**The band gap and electron affinity of films with (110) faces**

For 13 films with (110) faces, we calculated the band gap and electron affinity with HSE06+D3(BJ) in VASP, and the results are listed in the table. Keep in mind that the structures were not relaxed with the same method: the relaxation was done with PBEsol.

| crystal | crystal structure | film | band gap (eV) | electron affinity (eV) |
|---|---|---|---|---|
| AlSb(110) | zinc blende | 6.5 Å | 0.3 | 4.954 |
| LiAsSe2(110) | C2/m | 5.4 Å | 0.7 | 4.758 |
| BAs(110) | – | 14 Å, As at the surface | 1.0 | 4.479 |
| CdGeAs2(110) | I-42d | 4.2 Å | 1.6 | 4.163 |
| InAs(110) | zinc blende | 10.8 Å | 1.3 | 3.909 |
| Zn5S3O2(110) | – | 10 Å, O at the surface | 2.5 | 3.683 |
| InSb(110) | zinc blende | 4.6 Å | 1.7 | 3.422 |
| ZnS(110) | – | 10 Å, S at the surface | 3.7 | 3.074 |
| CuI(110) | zinc blende | 10.6 Å | 2.9 | 2.630 |
| SrTe(110) | rock salt | 18.7 Å | 2.2 | 2.462 |
| SiC(110) | zinc blende | 6.2 Å, H-capped | 3.4 | 2.378 |
| SnC(110) | zinc blende | 5.3 Å, H-capped | 3.1 | 2.072 |
| LiCl(110) | rock salt | 7.2 Å | 6.4 | 1.373 |

In most cases, going to a crystal with a larger band gap brings a smaller electron affinity. The tendency does not hold everywhere. Take ZnS(110) and SrTe(110): ZnS(110) has the larger band gap, 3.7 eV against 2.2 eV, but its electron affinity of 3.074 eV is larger than the 2.462 eV of SrTe(110). If we split the table, the 4 crystals that contain arsenic average 4.327 eV in electron affinity, and the rest average 2.894 eV. The electron affinity runs from 1.373 eV for LiCl(110) up to 4.954 eV for AlSb(110).